# Outward shift of the neighbours, defect formation energy and maximum shift of a host atom in a set of point defects in crystals that contain potassium

Here we look at 11 point defects in crystals that contain potassium. Their outward shift of the neighbours, defect formation energy and maximum shift of a host atom were calculated with PBEsol, using VASP, and are given in the table.

| crystal | crystal structure | defect | mean outward shift of neighbours (Å) | defect formation energy (eV) | max. shift of a host atom (Å) |
|---|---|---|---|---|---|
| KAgMo2C2 | P-6m2 | Ag-on-C antisite, cell of 24 atoms | 0.395 | 2.7 | 0.40 |
| K4Na4AsPCl2 | Pm | Na vacancy (next to 3 Cl and 1 P), cell of 23 atoms | 0.310 | 0.5 | 0.39 |
| KAlSiO4 | P6_3 | Al vacancy, cell of 41 atoms | 0.284 | 13.3 | 0.40 |
| KMnAs | P4/nmm | As-on-Mn antisite, cell of 24 atoms | 0.231 | 1.5 | 0.23 |
| K2TaNbO6 | P4/mmm | O vacancy (next to 2 Ta), cell of 29 atoms | 0.137 | 5.8 | 0.14 |
| RbKIBr | P4/mmm | Rb vacancy, cell of 31 atoms | 0.075 | 4.6 | 0.15 |
| KMgF3 | cubic perovskite | F vacancy, cell of 34 atoms | 0.006 | 6.8 | 0.04 |
| KPt2S3 | R-3m | K vacancy, cell of 23 atoms | −0.001 | 2.9 | 0.06 |
| K3Ca2SbO6 | Fddd | Sb-on-Ca antisite, cell of 24 atoms | −0.043 | 5.5 | 0.27 |
| Rb2K3Ba3 | Pmma | Rb vacancy (14-fold site), cell of 31 atoms | −0.087 | 0.4 | 0.64 |
| K3NaS2O8 | P-3m1 | S vacancy, cell of 27 atoms | −0.211 | 13.8 | 0.37 |

The Ag-on-C antisite in KAgMo2C2 comes out with the largest outward shift of the neighbours in the table, 0.395 Å, while the S vacancy in K3NaS2O8 has the smallest, −0.211 Å. For these crystals, the defect formation energy does not follow the outward shift of the neighbours in any obvious way.